**Table of Young's modulus and elastic constant C12 for crystals of space group P4mm**

For 16 crystals of space group P4mm, the Young's modulus and elastic constant C12 were calculated with MACE-MPA-0, using MACE, and are collected in the table below.

| crystal | Young's modulus (GPa) | C12 (GPa) |
|---|---|---|
| LaB5C | 280.7 | 103 |
| Fe3PdPt | 182.1 | 86 |
| Cu4SnAs | 63.8 | 74 |
| Co2CuAg | 122.5 | 64 |
| Cu2AgPt | 120.1 | 72 |
| AlInCoRu | 184.0 | 96 |
| Fe3CoPt | 216.3 | 124 |
| Zr2HfTiN4 | 333.1 | 210 |
| Mn5Co3NiPt | 214.1 | 132 |
| Nb3Mo3C4 | 345.4 | 254 |
| Hf3MoC2N2 | 378.1 | 212 |
| TaCo3Ru3W | 333.7 | 202 |
| TiTaCo9Mo | 287.5 | 167 |
| SrZrRu2Si2 | 118.7 | 79 |
| MnFeCoPt | 171.7 | 95 |
| Fe2Co2Au3Pt | 127.6 | 114 |

- The highest Young's modulus belongs to Hf3MoC2N2, at 378.1 GPa. The lowest Young's modulus belongs to Cu4SnAs, at 63.8 GPa.
- The elastic constant C12 mostly follows the Young's modulus: crystals with a higher Young's modulus generally show a higher elastic constant C12.
- Compare LaB5C with Mn5Co3NiPt: the Young's modulus is higher for LaB5C (280.7 GPa) than for Mn5Co3NiPt (214.1 GPa), while the elastic constant C12 of LaB5C (103 GPa) is lower than that of Mn5Co3NiPt (132 GPa). This is an exception to the tendency.

Whether every crystal here can be made is not something these calculations answer, and some exist only on paper.